Calculations with TPSS in VASP 6.6.1 gave the minimum direct gap, density and volume per atom listed here. The table holds 14 crystals that contain aluminium. Note on the mass column: it is taken from the formula, not from the calculations.

| crystal | minimum direct gap (eV) | density (g/cm³) | mean atomic mass (u) | volume per atom (Å³) |
|---|---|---|---|---|
| Sc2AlGaN4 (R3m) | 1.493 | 4.907 | 30 | 10.3 |
| ZrAl2PbO6 (R32) | 2.798 | 7.097 | 45 | 10.5 |
| Al2GaN3 (P3m1) | 2.856 | 4.207 | 28 | 10.9 |
| AlGa5N6 (R3) | 2.126 | 5.567 | 38 | 11.4 |
| YAlN2 (R-3m) | 2.104 | 5.187 | 36 | 11.5 |
| AlB3As4 (P-43m) | 0.886 | 4.594 | 45 | 16.2 |
| Al5As4P (Cm) | 1.984 | 3.406 | 47 | 22.7 |
| GaAlAs2 (P-4m2) | 1.129 | 4.399 | 62 | 23.3 |
| Al2SbAs (R3m) | 0.631 | 3.928 | 63 | 26.5 |
| Al2In2SbAs3 (Pm) | 0.468 | 4.729 | 79 | 27.7 |
| AlInSbP (P-4m2) | 0.245 | 4.415 | 74 | 27.7 |
| GaAlSb2 (P-4m2) | 0.567 | 4.762 | 85 | 29.7 |
| AlSb (wurtzite) | 1.125 | 4.131 | 74 | 29.9 |
| AlSb (zinc blende) | 1.650 | 4.130 | 74 | 29.9 |

The minimum direct gap ranges from 0.245 eV for AlInSbP to 2.856 eV for Al2GaN3. Sort the crystals by minimum direct gap. The mean atomic mass then mostly falls along the list. So a larger minimum direct gap tends to go with a lower mean atomic mass. Compare AlSb (zinc blende) with AlB3As4. AlSb (zinc blende) has the larger minimum direct gap: 1.650 eV against 0.886 eV. Its mean atomic mass is higher, though: 74 u against 45 u. A further exception is ZrAl2PbO6 compared with Sc2AlGaN4. ZrAl2PbO6 has a larger minimum direct gap (2.798 eV vs. 1.493 eV), but its mean atomic mass is higher (45 u vs. 30 u). Consider the 6 crystals that contain antimony. On average their minimum direct gap is 0.781 eV. The remaining crystals average 1.922 eV.